The table gives the volume per atom and density calculated for 14 crystals of space group P6_3/mmc. The calculations were performed with UPET at the PET-OMat-S level. The values of the mean atomic mass follow from the formula of each crystal and are not computed quantities.

```
crystal  mean atomic mass (u)  volume per atom (Å³)  density (g/cm³)
BaMnO3                  48.05                  14.4              5.5
LaAl3                   54.96                  25.0              3.7
Zr2Al                   69.81                  20.6              5.6
Mn2Sn                   76.20                  16.1              7.9
CsMgBr3                 79.39                  35.1              3.8
BaHfS3                  82.40                  25.8              5.3
CsCuBr3                 87.23                  32.0              4.5
TiAg3                   92.87                  17.6              8.8
HfFe2                   96.73                  13.9             11.5
TaMn2                   96.94                  13.1             12.3
EuAgAs                 111.58                  24.1              7.7
TaRu3                  121.04                  14.8             13.6
La                     138.91                  37.1              6.2
MgAu3                  153.80                  17.8             14.4
```

A tendency for the density to be lower in crystals whose volume per atom is larger can be seen in the table. A deviation is observed for La compared with LaAl3. Its volume per atom is larger (37.1 Å³ against 25.0 Å³), but its density (6.2 g/cm³) is higher than that of LaAl3 (3.7 g/cm³). Although La has the larger volume per atom, it is denser than LaAl3. This is explained by the higher mean atomic mass of La, 138.91 u against 54.96 u, since the density is given by the mean atomic mass divided by the volume per atom. A similar volume per atom does not imply a similar density, as shown by TiAg3 (17.6 Å³, 8.8 g/cm³) and MgAu3 (17.8 Å³, 14.4 g/cm³). The smallest volume per atom is obtained for TaMn2, with 13.1 Å³, and the largest for La, with 37.1 Å³. A mean volume per atom of 14.5 Å³ is obtained for the 3 crystals that contain manganese, and one of 24.0 Å³ for the remaining crystals.